Computed maximum zone-centre phonon frequency without LO shift and minimum optical phonon frequency of crystals that contain carbon

Below are the maximum zone-centre phonon frequency without LO shift and minimum optical phonon frequency of 11 crystals that contain carbon. All values were calculated at the PBEsol level with the unnamed code.

| crystal | structure | max. phonon at Γ, no LO shift (cm⁻¹) | min. optical phonon at Γ (cm⁻¹) |
|---|---|---|---|
| Ge2Pb3C | P3m1 | 446.2 | 26 |
| HfWMoC3 | P3m1 | 669.1 | 73 |
| Si5C3 | Amm2 | 846.1 | 91 |
| Ti2RuC2N | P-3m1 | 637.4 | 119 |
| TaNb2VC4 | I-4m2 | 684.0 | 180 |
| Pd2BC2 | I4/mmm | 1540.9 | −43 |
| Ti2AsC | R-3m | 597.3 | 173 |
| NbWC | R3m | 679.8 | 161 |
| ZrNbC2 | P4/mmm | 628.9 | 221 |
| TiVC2 | R-3m | 745.4 | 237 |
| MoSiC | I4mm | 467.3 | 122 |

The highest maximum zone-centre phonon frequency without LO shift in the table belongs to Pd2BC2 (1540.9 cm⁻¹), and the lowest to Ge2Pb3C (446.2 cm⁻¹). In this set of crystals, the maximum zone-centre phonon frequency without LO shift and the minimum optical phonon frequency do not appear to be related in any clear way. As is conventional, the table reports imaginary frequencies with a negative sign. A structure showing one or more of them is not stable in the form considered.